### Crystals of four elements: band gap and effective electron mass

This table holds calculated band gap and effective electron mass for 7 crystals of four elements. The method is PBE, and the program is ABINIT. Structure relaxation was done separately, with PBEsol. The mean atomic mass is read off the formula. It is not an output of the calculations.

```
crystal             band gap (eV)  electron mass (mₑ)  mean atomic mass (u)
Cs2SnI3Br3 (Fmm2)            0.32               0.242                111.66
CsPbBrCl2 (Pmn2_1)           3.11               0.787                 98.18
Sr2ZrPbO6 (Fm-3m)            2.65               0.379                 56.97
YScGaN3 (P3m1)               0.80               0.360                 40.93
Sc2AlGaO6 (P-6m2)            3.30               0.564                 28.26
MgZrB2O6 (R-3)               4.36               2.402                 23.31
CaH12Br2O6 (P321)            4.29               0.413                 14.67
```

Crystals with a larger band gap mostly have a larger effective electron mass too. CsPbBrCl2 and CaH12Br2O6 are one counterexample. The band gap of CaH12Br2O6 (4.29 eV) is larger than that of CsPbBrCl2 (3.11 eV), but the effective electron mass of CaH12Br2O6 (0.413 mₑ) is smaller than that of CsPbBrCl2 (0.787 mₑ). Same band gap within a small margin, 4.36 eV for MgZrB2O6 and 4.29 eV for CaH12Br2O6, but a clear gap in effective electron mass: 2.402 mₑ and 0.413 mₑ. PBE usually gives band gaps smaller than the measured values. Calculations of this kind do not show whether all of these crystals can be made, and some of them exist only on paper.